Values: band gaps of 13 crystals of space group P2_13, obtained from LDA calculations run in SIESTA. All structures had been relaxed with PBEsol first. Mean atomic mass comes from the formula, not from the calculations.

| crystal | band gap (eV) | mean atomic mass (u) |
|---|---|---|
| ReGe | 0.00 | 129.42 |
| NiSi | 0.00 | 43.39 |
| MnSi | 0.00 | 41.51 |
| NiAsSe | 0.00 | 70.86 |
| PdAsSe | 0.00 | 86.77 |
| MnGe | 0.00 | 63.78 |
| CoSbS | 0.51 | 70.92 |
| PtSnS | 0.64 | 115.28 |
| TiSO | 1.21 | 31.98 |
| IrAsSe | 1.34 | 115.37 |
| Na3AsSe3 | 1.98 | 54.40 |
| ZrSO | 2.25 | 46.43 |
| HfSO | 2.61 | 75.52 |

The mean atomic mass does not follow the band gap in any clear way here. The band gap grows steadily down the group: TiSO 1.21 eV, ZrSO 2.25 eV, HfSO 2.61 eV. For the 3 crystals that contain oxygen, the band gap averages 2.02 eV. For the others it averages 0.45 eV.

LDA usually gives band gaps smaller than those measured.